Here are 6 crystals of space group C2/m that contain carbon. The formation energy and density in each row come from PET-OMAD-S calculations run in UPET.

```
crystal   formation energy (eV/atom)  density (g/cm³)
HfNb2C3                      −0.7872             9.74
TiTa2VC4                     −0.7255            10.41
Ta3NbC2                      −0.6295            13.38
Ta2CN                        −0.9266            15.01
Nb4C3N2                      −0.5391             6.95
Ge3SnC4                       0.5625             6.03
```

The density ranges from 6.03 g/cm³ for Ge3SnC4 up to 15.01 g/cm³ for Ta2CN. Crystals with a higher formation energy mostly have a lower density. HfNb2C3 and Ta3NbC2 are one counterexample. The formation energy of Ta3NbC2 (−0.6295 eV/atom) is higher than that of HfNb2C3 (−0.7872 eV/atom), but the density of Ta3NbC2 (13.38 g/cm³) is higher than that of HfNb2C3 (9.74 g/cm³). The 3 crystals that contain tantalum have a mean density of 12.93 g/cm³. The others average 7.57 g/cm³.